In this exercise we work with 10 crystals that contain chromium, whose net spin moments per atom were computed at the r2SCAN level in VASP 6.6.1. All geometries come from an earlier relaxation with PBEsol. Keep in mind that the mean atomic mass follows from the formula alone.

```
crystal            mean atomic mass (u)  net moment per atom (μB)
CrFeSiGe (P2_1)                      52                       0.9
CrHg2Ge2 (Imm2)                     120                       0.8
CrAlCo2 (Heusler)                    49                       0.7
MnCrGeP (P3m1)                       53                       0.7
Cr2AlGaO6 (R3)                       30                       0.6
Nb2Cr3WN6 (Cmmm)                     51                       0.6
Cr2CoNiO8 (C2/m)                     29                       0.4
CrCoO4 (Cmcm)                        29                       0.4
KCrSbAsS7 (P1)                       47                       0.3
Mn3CrAgO8 (C2/m)                     35                       0.0
```

The net spin moment per atom ranges from 0.0 μB for Mn3CrAgO8 up to 0.9 μB for CrFeSiGe. Net spin moment per atom and mean atomic mass tend to move together here, a larger net spin moment per atom mostly coming with a higher mean atomic mass. Compare Cr2CoNiO8 with Mn3CrAgO8. With 0.4 μB against 0.0 μB, Cr2CoNiO8 has the larger net spin moment per atom, and still its mean atomic mass is lower: 29 u against 35 u. Another exception appears with Cr2AlGaO6 and KCrSbAsS7: Cr2AlGaO6 has the larger net spin moment per atom (0.6 μB against 0.3 μB), yet its mean atomic mass is lower than that of KCrSbAsS7 (30 u against 47 u). If only the 3 crystals that contain germanium are taken, the mean net spin moment per atom is 0.8 μB. Without them it is 0.4 μB.